Using PBEsol as implemented in VASP 6.6.1, we computed the elastic constant C44, bulk modulus and Young's modulus of 9 crystals of space group P-6m2 that contain arsenic, and the table shows them side by side.

```
crystal	C44 (GPa)	bulk modulus (GPa)	Young's modulus (GPa)
BaLiAs	18.23	37.52	60
Mo2AsP	172.99	219.44	323
RbSr2AsBr2	13.03	25.13	35
RbGe2AsBr2	23.34	36.14	42
Sr2NiCuAs2	37.08	70.20	103
LaYBe3As4	22.66	64.74	80
Ba2AuPtAs2	27.11	64.90	82
KSn2AsBr2	19.03	32.09	35
Y4As2S3	28.83	69.13	83
```

The 3 crystals that contain bromine have a mean Young's modulus of 37 GPa, against 122 GPa for the rest. In most rows, Young's modulus and bulk modulus move together: a higher Young's modulus usually comes with a higher bulk modulus.